## Computed mean nearest-neighbour distance and work function for a set of films with (010) faces that contain phosphorus

Here we compare 6 films with (010) faces that contain phosphorus in terms of their mean nearest-neighbour distance and work function. The values were computed with r2SCAN, using VASP.

| crystal | crystal structure | film | mean nearest-neighbour distance (Å) | work function (eV) |
|---|---|---|---|---|
| MoP2(010) | Cmc2_1 | 11.1 Å | 2.26 | 4.865 |
| TaNbP2(010) | Imm2 | 6.7 Å | 2.44 | 4.848 |
| MoAsP(010) | Cmc2_1 | 11.5 Å | 2.37 | 4.839 |
| TiMoP2(010) | Imm2 | 8.2 Å | 2.41 | 4.647 |
| TaNbAsP(010) | Cm | 5.1 Å | 2.48 | 4.606 |
| TaNb3As2P2(010) | Cm | 5.1 Å | 2.46 | 4.457 |

As a rule, crystals with a larger work function tend to have a smaller mean nearest-neighbour distance, though the tendency is not strict. One exception is TaNbP2(010): its work function of 4.848 eV is larger than that of MoAsP(010) (4.839 eV), but its mean nearest-neighbour distance, 2.44 Å, is larger than the 2.37 Å of MoAsP(010). In this set, no crystal exceeds MoP2(010) in work function (4.865 eV), and none falls below TaNb3As2P2(010) (4.457 eV). The 3 crystals that contain arsenic have a mean work function of 4.634 eV, the others one of 4.787 eV.